Calculated Debye temperature and elastic constant C11 for crystals that contain gallium

For each of 8 crystals that contain gallium, the Debye temperature and elastic constant C11 were calculated with WC in SIESTA and entered in the table below.

| crystal | elastic Debye temperature (K) | C11 (GPa) |
|---|---|---|
| Ga2Au (antifluorite) | 159 | 92.41 |
| Ga2Pt (antifluorite) | 174 | 139.17 |
| GaAgTe2 (I-42d) | 174 | 67.24 |
| GaCuSe2 (I-42d) | 256 | 86.70 |
| GaAlSb2 (P3m1) | 264 | 95.58 |
| Ga2SbAs (P3m1) | 275 | 104.54 |
| Ga2AsP (P3m1) | 373 | 142.36 |
| ScGaO3 (R-3c) | 583 | 319.18 |

ScGaO3 shows the highest elastic constant C11 in the table (319.18 GPa), GaAgTe2 the lowest (67.24 GPa). On the whole, the Debye temperature is higher where the elastic constant C11 is higher. Ga2Pt and GaAlSb2 do not fit the pattern. With 139.17 GPa, Ga2Pt has a higher elastic constant C11 than GaAlSb2 with 95.58 GPa, yet the Debye temperature of Ga2Pt (174 K) is lower than that of GaAlSb2 (264 K).